## Worked example: the surface energy and mean nearest-neighbour distance of films that contain indium

The following table gives calculated values for the surface energy and mean nearest-neighbour distance of 13 films that contain indium. The calculations were carried out in UPET 0.3.1 with PET-MAD-S 1.6.

```
crystal             crystal structure    film  surface energy (J/m²)  mean nearest-neighbour distance (Å)
In2Se3(110)                      Imm2  11.6 Å                  0.382                                2.539
In3Sb2P(11-20)                   P3m1   9.1 Å                  0.448                                2.675
InCd(010)                        Cmmm  11.8 Å                  0.467                                3.229
InAs(10-10)                  wurtzite  18.7 Å                  0.502                                2.622
Ga2In2SbAs3(11-20)                R3m   8.5 Å                  0.547                                2.532
AlIn2AsP2(11-20)                 P3m1   4.2 Å                  0.562                                2.417
Ga3InAs4(010)                      Cm   6.2 Å                  0.597                                2.459
GaInF6(11-20)                     R-3   5.2 Å                  0.834                                1.858
YSc2InN4(100)                   I-4m2   4.6 Å                  1.086                                2.186
InCuO2(11-20)                    R-3m   5.0 Å                  1.127                                1.885
AlInPt(110)              half-Heusler   6.6 Å                  1.148                                2.603
AlInO3(11-20)                     R3c   5.2 Å                  1.401                                1.907
InN(110)                  zinc blende   5.3 Å                  1.546                                2.084
```

In most cases, a crystal whose mean nearest-neighbour distance is larger has a surface energy that is lower. The trend does not hold for AlInPt(110) and AlIn2AsP2(11-20). Although the mean nearest-neighbour distance of AlInPt(110) is larger (2.603 Å compared with 2.417 Å), its surface energy of 1.148 J/m² is higher than the 0.562 J/m² of AlIn2AsP2(11-20). InN(110) and GaInF6(11-20) likewise do not follow the pattern. Of the two, InN(110) has the larger mean nearest-neighbour distance (2.084 Å, compared with 1.858 Å for GaInF6(11-20)). Its surface energy, however, is higher, with 1.546 J/m² for InN(110) and 0.834 J/m² for GaInF6(11-20). If we separate the 4 crystals that contain arsenic from the rest, we find an average surface energy of 0.552 J/m² for this group and 0.938 J/m² for the remaining crystals. The surface energy ranges from 0.382 J/m² for In2Se3(110) to 1.546 J/m² for InN(110). Although InAs(10-10) and AlInPt(110) have almost equal mean nearest-neighbour distance, 2.622 Å and 2.603 Å, their values of surface energy are clearly different, 0.502 J/m² and 1.148 J/m².